# Effective electron mass and band gap of crystals that contain nitrogen

Calculations with WC, performed in GPAW 26.7.0, provide the effective electron mass and band gap of the 7 crystals that contain nitrogen gathered in the following table. All calculations start from crystal structures that were first relaxed with r2SCAN. The mean atomic mass listed in the table follows from the formula alone and was not computed.

| crystal | structure | electron mass (mₑ) | mean atomic mass (u) | band gap (eV) |
|---|---|---|---|---|
| YGa5N6 | P-3m1 | 0.24 | 43 | 0.5 |
| Ti2N2O | Cmc2_1 | 0.94 | 28 | 2.1 |
| Ge2N2O | Cmc2_1 | 0.32 | 38 | 2.9 |
| SiGe5N8 | I-4 | 0.26 | 36 | 2.3 |
| CuCNO | P6_3mc | 0.72 | 26 | 1.5 |
| B2PN | Pmn2_1 | 0.65 | 17 | 0.4 |
| Si2N2O | Cmc2_1 | 0.47 | 20 | 5.1 |

For these crystals, the effective electron mass and the band gap appear to vary independently of one another. Of all entries, Si2N2O shows the largest band gap and B2PN the smallest. The mean band gap is 2.9 eV among the 4 crystals that contain oxygen and 1.1 eV among the remaining ones.